Listed below are the calculated band gap, maximum zone-centre phonon frequency without LO shift, formation energy and mean nearest-neighbour distance of 12 crystals that contain zinc. The calculations were done with PBEsol in Quantum ESPRESSO. It is common for PBEsol to give band gaps that are smaller than the measured ones.

```
crystal      structure  band gap (eV)  max. phonon at Γ, no LO shift (cm⁻¹)  formation energy (eV/atom)  mean nearest-neighbour distance (Å)
Mg3ZnO4         P4/mmm            2.6                                597.89                       -2.43                                2.103
ZnAlInO4           R3m            1.8                                675.42                       -2.11                                1.970
MgZnCdO3          Imm2            0.7                                547.92                       -1.69                                2.013
ZnO           wurtzite            0.7                                535.35                       -1.47                                1.970
ZnSnO3            Amm2            0.4                                722.48                       -1.35                                1.969
Zn3Te2S           P3m1            0.4                                301.87                       -0.47                                2.471
ZnSe         rock salt            0.0                                 86.53                       -0.41                                2.633
ZnHgTeSe           R3m            0.0                                175.92                       -0.27                                2.608
ZnHg2Te3         I-4m2            0.0                                172.67                       -0.20                                2.735
ZnAg         CsCl type            0.0                                163.66                       -0.07                                2.698
ZnAl2        CdI2 type            0.0                                275.65                        0.01                                2.789
ZnAlCo    half-Heusler            0.0                                304.05                        0.02                                2.409
```

In most cases, a larger band gap goes together with a lower formation energy. At the two ends of the range in formation energy are ZnAlCo, with 0.02 eV/atom, and Mg3ZnO4, with -2.43 eV/atom. The 5 crystals that contain oxygen have a mean formation energy of -1.81 eV/atom, compared with -0.20 eV/atom for the remaining crystals.